The table covers 17 crystals that contain indium. Its columns give the minimum direct gaps, computed with LDA in VASP 6.6.1. The structures were relaxed beforehand with PBEsol. Mean atomic mass comes from the chemical formula alone. No calculation was needed for it.

| crystal | structure | mean atomic mass (u) | minimum direct gap (eV) |
|---|---|---|---|
| GaInTe5 | I-4 | 118 | 0.7 |
| AlInCdTe4 | I-4 | 109 | 1.1 |
| AlIn4As2P3 | Cm | 73 | 0.5 |
| Cs2InCuCl6 | P-3m1 | 66 | 1.0 |
| Al2InAs3 | C222 | 66 | 1.0 |
| Ba2In2O5 | Pmm2 | 65 | 1.4 |
| Rb2InAgCl6 | Fm-3m | 61 | 0.7 |
| AlIn2P3 | I-4m2 | 58 | 1.2 |
| In6WO12 | R-3 | 56 | 2.1 |
| K2InAgCl6 | Fm-3m | 51 | 0.7 |
| Ga2InN3 | Cm | 49 | 0.8 |
| GaInO3 | R3 | 47 | 1.7 |
| Ca2In2O5 | Ima2 | 43 | 1.0 |
| ScInO3 | R3c | 42 | 2.8 |
| AlGa2InO6 | Cm | 38 | 2.3 |
| Sc2Al3InN6 | P31m | 31 | 3.0 |
| ScInSi2O7 | C2 | 30 | 3.6 |

Crystals with a higher mean atomic mass tend to have a smaller minimum direct gap. The rule is not strict. AlInCdTe4 is an exception. Its mean atomic mass is higher than that of K2InAgCl6 (109 u against 51 u). Yet its minimum direct gap is larger: 1.1 eV against 0.7 eV. Another counter-example is Ba2In2O5 compared with Ga2InN3. The higher mean atomic mass belongs to Ba2In2O5, with 65 u against 49 u. Even so, Ba2In2O5 has a minimum direct gap of 1.4 eV, which is larger than the 0.8 eV of Ga2InN3. 3 crystals in the table contain scandium. Their mean minimum direct gap is 3.1 eV. The rest average 1.2 eV. A calculation cannot show that a crystal can be made. Some of those listed exist only on paper.